## Density of states near the Fermi level and work function of films that contain barium

Listed are 10 films that contain barium together with their density of states near the Fermi level and work function. The values were calculated in Quantum ESPRESSO with PBEsol.

| crystal | crystal structure | film | DOS within 0.2 eV of the Fermi level (states/eV per atom) | work function (eV) |
|---|---|---|---|---|
| BaSrCuO3(010) | Imm2 | 6.0 Å | 0.337 | 3.2 |
| Ba2N(11-20) | R-3m | 7.8 Å | 0.395 | 2.0 |
| BaGe2(110) | I4_1/amd | 10.0 Å | 0.415 | 3.2 |
| Rb2BaZn6Sn6(100) | – | 7 Å, Rb at the surface | 0.462 | 3.8 |
| BaHg(110) | CsCl type | 11.6 Å | 0.848 | 2.6 |
| BaRu2As2(101) | – | 8 Å, As at the surface | 0.945 | 4.2 |
| BaLa2Si3(100) | – | 7 Å, La at the surface | 1.169 | 3.5 |
| Ba3Sr(110) | Fm-3m | 13.7 Å | 1.401 | 2.5 |
| BaCa(110) | CsCl type | 9.8 Å | 1.664 | 2.6 |
| Ba4Sr(100) | I4/m | 5.4 Å | 1.885 | 2.4 |

For this set of crystals, knowing the density of states near the Fermi level gives little indication of the work function. The highest density of states near the Fermi level in the table belongs to Ba4Sr(100) (1.885 states/eV per atom), the lowest to BaSrCuO3(010) (0.337 states/eV per atom).